Effective electron mass and minimum direct gap across crystals of space group R3m

The effective electron mass and minimum direct gap of 7 crystals of space group R3m were calculated with LDA in FLEUR and are gathered in the table that follows. All structures were first relaxed with PBE, and the properties were then calculated on those geometries. The column of mean atomic masses is derived from the formulas and is independent of the calculations.

```
crystal	electron mass (mₑ)	minimum direct gap (eV)	mean atomic mass (u)
CdPbTeS	0.1	1.215	119.82
Tl3SbTe3	0.2	0.570	159.67
AlInO3	0.3	2.165	37.96
Tl3SbS3	0.3	1.482	118.73
Pb2SeS	0.5	1.077	131.36
KScTeS	0.7	1.219	60.93
KLaTeS	0.7	2.096	84.42
```

Of the crystals in the table, AlInO3 has the largest minimum direct gap, at 2.165 eV, and Tl3SbTe3 has the smallest, at 0.570 eV. Sorting the table by mean atomic mass shows the minimum direct gap changing in the opposite direction in most cases, if not in all. Not every pair follows it, however. For Tl3SbS3 the mean atomic mass is 118.73 u and for KScTeS it is 60.93 u, so Tl3SbS3 has the higher mean atomic mass, but its minimum direct gap of 1.482 eV is larger than the 1.219 eV found for KScTeS.